Crystals that contain molybdenum: minimum optical phonon frequency, mean nearest-neighbour distance and maximum zone-centre phonon frequency without LO shift

This page collects 17 crystals that contain molybdenum together with their minimum optical phonon frequency, mean nearest-neighbour distance and maximum zone-centre phonon frequency without LO shift, which we calculated with MACE-MPA-0 using MACE. The mean atomic mass is not a result of the calculations but follows directly from the chemical formula.

| crystal | structure | min. optical phonon at Γ (cm⁻¹) | mean nearest-neighbour distance (Å) | max. phonon at Γ, no LO shift (cm⁻¹) | mean atomic mass (u) |
|---|---|---|---|---|---|
| WMo2N3 | P-6m2 | 71 | 2.1732 | 643.38 | 70 |
| WMo2N3 | Cmc2_1 | 111 | 2.1658 | 631.54 | 70 |
| CrMo2N3 | R-3 | 99 | 2.0973 | 626.42 | 48 |
| CrMoN | P4/nmm | 98 | 2.0161 | 517.38 | 54 |
| ZrHf2MoN4 | Pmm2 | -64 | 2.2201 | 478.68 | 75 |
| ZrMoCS | P-6m2 | 61 | 2.3036 | 421.25 | 58 |
| Zr2WMoSi8 | C222 | 78 | 2.5971 | 370.97 | 57 |
| CrMoN2 | P4/mmm | -167 | 2.1127 | 348.60 | 44 |
| Al3Ru4Mo | I4/mmm | 139 | 2.6149 | 334.93 | 73 |
| Ti2Mo2SiGe | P4mm | 116 | 2.5936 | 326.24 | 65 |
| V3MoSi2 | Fmm2 | 58 | 2.4530 | 321.58 | 51 |
| MnAl2Mo3 | P4mm | 95 | 2.6145 | 312.55 | 66 |
| TiNbMo2 | Heusler | 160 | 2.7811 | 238.59 | 83 |
| TiCo3Rh3Mo | P-4m2 | 131 | 2.6194 | 233.42 | 79 |
| W3Mo | Fm-3m | 173 | 2.7462 | 217.39 | 162 |
| Pt2Mo | I4/mmm | 96 | 2.7381 | 151.88 | 162 |
| Re3Mo | Pmm2 | 68 | 2.7681 | 139.63 | 164 |

Sorting the table by maximum zone-centre phonon frequency without LO shift shows the mean nearest-neighbour distance mostly falling, so crystals with a higher maximum zone-centre phonon frequency without LO shift usually have a smaller mean nearest-neighbour distance. WMo2N3 (P-6m2) and CrMoN break the pattern: WMo2N3 (P-6m2) has the higher maximum zone-centre phonon frequency without LO shift of the two (643.38 cm⁻¹ versus 517.38 cm⁻¹), and still its mean nearest-neighbour distance (2.1732 Å) is larger than that of CrMoN (2.0161 Å). Looking at the mean nearest-neighbour distance, the values span from 2.0161 Å for CrMoN to 2.7811 Å for TiNbMo2. In the phonon table, frequencies are listed with a negative sign when they are imaginary, and any such entry means the structure is not stable in the form given here.